Below are 8 crystals that contain germanium with their band gaps. We computed them with PBEsol0, using VASP. All crystal structures had been relaxed with PBE before these calculations. The mean atomic mass is not a calculated result. It follows from the formula.

```
crystal    structure  band gap (eV)  mean atomic mass (u)
GeSn2N4           Pm          2.225                 52.30
GeSn3O8        I-42m          2.902                 46.40
ZrGeO4          Cmmm          3.588                 37.98
HfGeSn2O8       P2/m          3.609                 51.38
GePbCl4         R-3m          4.554                 70.27
Si2GeSnO8         P1          5.506                 31.29
SiGeO4            C2          6.563                 27.45
Si2GeO6           C2          7.178                 24.98
```

The mean atomic mass and the band gap mostly run against each other: a higher mean atomic mass usually means a smaller band gap. GePbCl4 and GeSn3O8 break the trend. With 70.27 u, the mean atomic mass of GePbCl4 is higher than the 46.40 u of GeSn3O8. The band gap of GePbCl4 is larger, though: 4.554 eV against 2.902 eV. For the 3 crystals that contain silicon, the band gap averages 6.416 eV. The remaining crystals average 3.376 eV.